### Films that contain zinc and their density of states near the Fermi level, work function and mean nearest-neighbour distance

What follows is a table of 16 films that contain zinc with their density of states near the Fermi level, work function and mean nearest-neighbour distance. None of the values is measured. All were calculated at the PBEsol level using the unnamed code.

| crystal | crystal structure | film | DOS within 0.2 eV of the Fermi level (states/eV per atom) | work function (eV) | mean nearest-neighbour distance (Å) |
|---|---|---|---|---|---|
| ZnCdO2(110) | P4/mmm | 9.0 Å | 0.074 | 4.695 | 2.1613 |
| ZnSiSb2(11-20) | R3m | 10.7 Å | 0.268 | 4.579 | 2.5513 |
| Sr3Zn4Sb4(110) | Immm | 19.7 Å | 0.320 | 3.081 | 2.8338 |
| Zn3Ga3AgAu2(10-10) | – | 12 Å, Ag at the surface | 0.342 | 4.563 | 2.6404 |
| ZnGaCuIr(100) | I-4m2 | 9.5 Å | 0.357 | 4.579 | 2.5400 |
| Zn2Ag(10-10) | P6_3/mmc | 8.8 Å | 0.386 | 4.354 | 2.5616 |
| Zn5Au(10-10) | P-62m | 4.1 Å | 0.389 | 4.138 | 2.5600 |
| ZnAl3C3(11-20) | R3m | 8.4 Å | 0.394 | 4.903 | 1.9578 |
| MgZnCuP2(11-20) | – | 8 Å, Cu at the surface | 0.403 | 4.898 | 2.3568 |
| ZnAl4Ni(100) | I422 | 6.0 Å | 0.415 | 4.394 | 2.3980 |
| ZnAlIr4B4(110) | C2/m | 5.7 Å | 0.608 | 4.757 | 2.1349 |
| Th2ZnCu3(10-11) | – | 10 Å, Zn at the surface | 0.774 | 3.369 | 2.6406 |
| Zn3Ru(100) | I4/mmm | 5.6 Å | 0.851 | 4.585 | 2.5714 |
| Mn5Zn2Al3Co10(110) | – | 10 Å, Zn at the surface | 1.029 | 4.831 | 2.3890 |
| Ti2ZnSn(110) | Pmmm | 7.1 Å | 1.268 | 4.233 | 2.7555 |
| Zr6ZnSb2(10-10) | P-62m | 6.6 Å | 1.563 | 3.825 | 2.7957 |

The density of states near the Fermi level spans from 0.074 states/eV per atom for ZnCdO2(110) up to 1.563 states/eV per atom for Zr6ZnSb2(10-10). The mean nearest-neighbour distance and the density of states near the Fermi level do not appear to be connected in any evident way here.